Point defects in crystals that contain barium compared by distance to the site's neighbours, change in volume per atom and density of states near the Fermi level

The table below lists 9 point defects in crystals that contain barium with their distance to the site's neighbours, change in volume per atom and density of states near the Fermi level, all of them calculated with r2SCAN in VASP.

```
crystal       crystal structure                      defect  mean distance to neighbours (Å)  change in volume (%)  DOS within 0.4 eV of the Fermi level (states/eV per atom)
Ba10Al10InBi               Pmm2                       10% Y                            3.944                 -1.83                                                       0.47
BaRh2               cubic Laves  Rb-doped, cell of 24 atoms                            3.325                  0.17                                                       1.27
BaFe2As2                 I4/mmm  La-doped, cell of 25 atoms                            3.645                 -2.34                                                       0.75
BaPd2As2                 P4/mmm                    12.5% Sb                            2.770                  2.06                                                       0.49
BaMoO3         cubic perovskite                       25% K                            2.851                 -2.02                                                       0.37
Ba2Bi                    I4/mmm                      10% Sn                            3.702                  0.30                                                       0.45
BaFe2AsP                   I4mm  Sr-doped, cell of 25 atoms                            3.629                 -1.30                                                       0.64
Ba3Al2Si2                  Immm                      25% Ge                            2.590                  0.41                                                       0.42
BaN2                       C2/c                      25% Zr                            2.553                -12.75                                                       0.47
```

Of all the crystals here, the density of states near the Fermi level is highest for Rb-doped BaRh2 (1.27 states/eV per atom) and lowest for BaMoO3 with 25% K (0.37 states/eV per atom). Sorting by distance to the site's neighbours leaves the densities of states near the Fermi level scattered, so for this set there is no clear link between them.